## Point defects in crystals that contain germanium: density of states near the Fermi level and change in volume per atom

The density of states near the Fermi level and change in volume per atom given here for 9 point defects in crystals that contain germanium are computed values. They come from PBEsol calculations carried out with the unnamed plane-wave code.

```
crystal      crystal structure                                            defect  DOS within 0.4 eV of the Fermi level (states/eV per atom)  change in volume (%)
Ge5Sn3                      Pm                                          16.7% Sb                                                      0.261                  1.28
TiSiGe                    F222                        Ga-doped, cell of 36 atoms                                                      0.388                  0.61
ThNi2Ge2                I4/mmm  25% Sb, +0.75% biaxial strain in the (001) plane                                                      0.507                  2.98
Hf5Ge3                P6_3/mcm                        Sb-doped, cell of 32 atoms                                                      0.524                  1.21
W4Si5Ge3                    Cm                        Mo-doped, cell of 36 atoms                                                      0.177                 -0.05
SiGeSn2                   P3m1                        Ga-doped, cell of 32 atoms                                                      0.149                  0.17
Si3Ge3Sn2C2                R3m                        Al-doped, cell of 30 atoms                                                      0.179                 -2.42
TiNbGe4                   F222                                          16.7% Ta                                                      0.361                  0.27
Ge5Sn                     C2/m                                            25% As                                                      0.141                 -0.90
```

There is a tendency for density of states near the Fermi level and change in volume per atom to move in the same direction. Crystals with a higher density of states near the Fermi level mostly show a larger change in volume per atom. An example against the trend is Ga-doped TiSiGe. Its density of states near the Fermi level of 0.388 states/eV per atom exceeds the 0.261 states/eV per atom of Ge5Sn3 with 16.7% Sb. Its change in volume per atom of 0.61 % is nonetheless smaller than that of Ge5Sn3 with 16.7% Sb, which is 1.28 %. Compare Mo-doped W4Si5Ge3 and Al-doped Si3Ge3Sn2C2. Their densities of states near the Fermi level are 0.177 states/eV per atom and 0.179 states/eV per atom, nearly equal. Their changes in volume per atom are -0.05 % and -2.42 %, clearly different.